### Maximum zone-centre phonon frequency without LO shift, density and mean nearest-neighbour distance in crystals of space group P6_3/mmc

Calculated with CHGNet 0.3.0 in the chgnet package: maximum zone-centre phonon frequency without LO shift, density and mean nearest-neighbour distance of 13 crystals of space group P6_3/mmc.

```
crystal  max. phonon at Γ, no LO shift (cm⁻¹)  density (g/cm³)  mean nearest-neighbour distance (Å)
AlCuO2                                  701.5             4.98                               1.8871
NbC                                     571.1             6.46                               2.1593
InC                                     438.8             6.43                               2.2706
Ti2InC                                  467.6             6.02                               2.3602
Si                                      410.3             2.29                               2.3634
ZrBeSi                                  479.2             4.79                               2.4045
Ge                                      185.3             5.05                               2.4915
Li3P                                    432.7             1.45                               2.4926
TaMn2                                   202.7            12.28                               2.5077
LiNbS2                                  307.4             4.29                               2.5160
CaGa2P2                                 207.8             3.78                               2.5284
Mg                                      167.6             1.76                               3.1785
Ca                                      129.3             1.58                               3.9080
```

The maximum zone-centre phonon frequency without LO shift ranges from 129.3 cm⁻¹ for Ca to 701.5 cm⁻¹ for AlCuO2. The table shows a tendency: a higher maximum zone-centre phonon frequency without LO shift goes mostly with a smaller mean nearest-neighbour distance. LiNbS2 and Ge go against this. LiNbS2 has the higher maximum zone-centre phonon frequency without LO shift (307.4 cm⁻¹ against 185.3 cm⁻¹), yet its mean nearest-neighbour distance is larger: 2.5160 Å against 2.4915 Å. Mean maximum zone-centre phonon frequency without LO shift: 492.5 cm⁻¹ for the 3 crystals that contain carbon, 322.4 cm⁻¹ for the others.